## Crystals that contain nitrogen: effective electron mass, minimum direct gap and mean nearest-neighbour distance

I calculated the effective electron mass, minimum direct gap and mean nearest-neighbour distance of 14 crystals that contain nitrogen with optB88-vdW, running VASP, and set out the values in the table below.

| crystal | structure | electron mass (mₑ) | minimum direct gap (eV) | mean nearest-neighbour distance (Å) |
|---|---|---|---|---|
| AlB2N3 | Cmc2_1 | 0.91 | 4.679 | 1.61 |
| ScInN2 | R-3m | 0.73 | 2.362 | 2.28 |
| AlBAsN | Amm2 | 0.56 | 2.239 | 1.68 |
| LiPN2 | I-42d | 0.46 | 4.752 | 1.76 |
| YGaN2 | R-3m | 0.44 | 1.759 | 2.27 |
| AlBN2 | P-4m2 | 0.42 | 3.239 | 1.70 |
| YScGaN3 | P3m1 | 0.39 | 1.884 | 2.26 |
| YScAlN3 | P3m1 | 0.30 | 1.572 | 2.22 |
| GaBAsN | Amm2 | 0.30 | 1.433 | 1.69 |
| Al2InN3 | I-4m2 | 0.21 | 1.711 | 1.96 |
| InBAsN | Amm2 | 0.18 | 0.710 | 1.74 |
| InBN2 | R3m | 0.16 | 0.812 | 1.71 |
| GaN | wurtzite | 0.16 | 1.758 | 1.96 |
| InBN2 | P-4m2 | 0.15 | 0.720 | 1.79 |

The effective electron mass ranges from 0.15 mₑ for InBN2 (P-4m2) to 0.91 mₑ for AlB2N3. A larger effective electron mass goes, in most cases, with a larger minimum direct gap. I note an exception in GaBAsN and GaN. Although GaBAsN has a larger effective electron mass (0.30 mₑ) than GaN (0.16 mₑ), its minimum direct gap of 1.433 eV is smaller than the 1.758 eV found for GaN. In the series AlBAsN 0.56 mₑ, GaBAsN 0.30 mₑ, InBAsN 0.18 mₑ, where only one element changes, passing down a group of the periodic table, the effective electron mass falls at each step.